**Computed values of surface energy, band gap and mean nearest-neighbour distance for films that contain lead**

Calculations with PBEsol in the unnamed code give the surface energy, band gap and mean nearest-neighbour distance listed below for 12 films that contain lead.

```
crystal	crystal structure	film	surface energy (J/m²)	band gap (eV)	mean nearest-neighbour distance (Å)
SnPb4Se5(110)	I4/mmm	6.1 Å	0.19	0.912	2.7665
InPb4Te5(100)	I4/mmm	4.5 Å	0.25	0.000	2.9948
Pb5TeSeS3(11-20)	R3m	4.3 Å	0.26	1.547	2.7515
CdPb4Te5(110)	I4/m	21.2 Å	0.32	0.370	3.0198
Sn4Pb(100)	I-4m2	7.0 Å	0.43	0.000	2.9476
Pb3TeSeS(11-20)	P3m1	10.9 Å	0.44	0.590	2.8094
NaAuPb(110)	Fmmm	7.3 Å	0.55	0.000	2.9437
SiSn2Pb(010)	P2_1/m	8.9 Å	0.57	0.000	2.6745
Na2PbO2(010)	P2_12_12_1	10.1 Å	0.73	2.170	2.2190
ZrTiPb2O6(010)	Amm2	12.0 Å	0.82	2.365	2.0284
PbO2(010)	Pbcn	5.9 Å	0.97	0.482	2.1132
FeRu2Pb(110)	Heusler	6.6 Å	1.64	0.000	2.5852
```

In most cases, the crystals with a larger mean nearest-neighbour distance are those with a lower surface energy. The tendency does not hold for every pair. For CdPb4Te5(110), the mean nearest-neighbour distance is larger than for SnPb4Se5(110) (3.0198 Å and 2.7665 Å), but the surface energy is higher (0.32 J/m² and 0.19 J/m²). The largest mean nearest-neighbour distance in the table belongs to CdPb4Te5(110), at 3.0198 Å, and the smallest to ZrTiPb2O6(010), at 2.0284 Å.